### The effective hole mass, static permittivity, elastic constant C12 and electronic permittivity of crystals that contain arsenic compared

The table below lists the effective hole mass, static permittivity, elastic constant C12 and electronic permittivity of 11 crystals that contain arsenic, all calculated with PBEsol in Quantum ESPRESSO 7.5.

| crystal | structure | hole mass (mₑ) | static relative permittivity | C12 (GPa) | electronic relative permittivity |
|---|---|---|---|---|---|
| Sr3AsBr3 | Pm-3m | 0.339 | 11 | 8.5 | 5.02 |
| ZrRhAs | half-Heusler | 0.367 | 23 | 130.1 | 16.77 |
| Sr3AsCl3 | Pm-3m | 0.359 | 10 | 9.6 | 4.52 |
| Al3As2P | P3m1 | 0.265 | 11 | 49.4 | 9.14 |
| Al3AsP2 | P3m1 | 0.304 | 11 | 52.9 | 8.73 |
| Al2AsP | P-4m2 | 0.281 | 11 | 33.5 | 8.95 |
| NaLi2As | Heusler | 0.272 | 16 | 21.7 | 7.94 |
| Na2SnAs2S6 | P-3 | 1.048 | 15 | 29.6 | 7.31 |
| CaMg2AsP | P3m1 | 0.292 | 15 | 38.0 | 8.69 |
| Al2AsP | P3m1 | 0.325 | 11 | 55.3 | 8.99 |
| SrCa2As2 | P-3m1 | 0.493 | 15 | 32.6 | 7.50 |

As a rule, though not without exceptions, a higher elastic constant C12 goes together with a higher electronic permittivity in this table. Sr3AsCl3 and Sr3AsBr3 go against this tendency. Sr3AsCl3 has the higher elastic constant C12 (9.6 GPa against 8.5 GPa), yet its electronic permittivity is lower: 4.52 against 5.02. The elastic constant C12 is highest for ZrRhAs, at 130.1 GPa, and lowest for Sr3AsBr3, at 8.5 GPa. If we split the table, the 3 crystals that contain strontium come to a mean elastic constant C12 of 16.9 GPa, and the remaining ones to 51.3 GPa.